Here you find 15 point defects in crystals that contain silicon with their maximum gap near the Fermi level and defect formation energy, each calculated with PBE in VASP 6.6.1.

| crystal | crystal structure | defect | max. gap near the Fermi level (eV) | defect formation energy (eV) |
|---|---|---|---|---|
| Si3Ge4Sn | P-4m2 | Ge-on-Sn antisite, cell of 32 atoms | 0.219 | -0.24 |
| Si7Ge | P-43m | Ge-on-Si antisite (next to 1 Ge and 3 Si), cell of 32 atoms | 0.416 | -0.03 |
| MgSiAs2 | I-42d | H interstitial, cell of 33 atoms | 1.203 | 1.70 |
| TiSiC2 | P3m1 | C interstitial, cell of 37 atoms | 0.307 | 1.92 |
| Si5SnC6 | P3m1 | H interstitial, cell of 37 atoms | 1.170 | 2.21 |
| Si2Ge3SnN8 | Pm | N vacancy (site 8 of 8), cell of 27 atoms | 0.787 | 2.41 |
| Si3Ge2C5 | P3m1 | C-on-Ge antisite (site 1 of 2), cell of 40 atoms | 1.617 | 2.48 |
| Si3Ge2O10 | Imm2 | Ge-on-Si antisite (site 1 of 2), cell of 30 atoms | 4.234 | 3.52 |
| Si4GeSnN8 | Pm | Sn-on-Si antisite (site 3 of 4), cell of 28 atoms | 2.518 | 4.03 |
| SiS2 | I-42d | Si vacancy, cell of 23 atoms | 2.043 | 4.59 |
| SnSiO4 | P2_1 | Sn-on-Si antisite, cell of 24 atoms | 2.361 | 4.71 |
| TiSiO4 | P2 | O vacancy (site 6 of 6), cell of 35 atoms | 2.330 | 5.39 |
| SiC | P6_3mc | Si vacancy (site 1 of 2), +1.2% biaxial strain in the (0001) plane, cell of 31 atoms | 0.849 | 6.83 |
| Si5GeN8 | Pm | Si vacancy (site 3 of 5), cell of 27 atoms | 3.077 | 11.12 |
| Zr2HfTiSi4O16 | C2 | Si vacancy (site 1 of 3), cell of 23 atoms | 2.196 | 12.81 |

As the maximum gap near the Fermi level rises, the defect formation energy tends to rise too. Compare the Ge-on-Si antisite in Si3Ge2O10 and the Si vacancy in SiC: the maximum gap near the Fermi level is 4.234 eV for the Ge-on-Si antisite in Si3Ge2O10 and 0.849 eV for the Si vacancy in SiC, while the defect formation energy is 3.52 eV and 6.83 eV. So the Ge-on-Si antisite in Si3Ge2O10 has the larger maximum gap near the Fermi level but a lower defect formation energy. The defect energies assume neutral defects and atoms exchanged with the pure elements.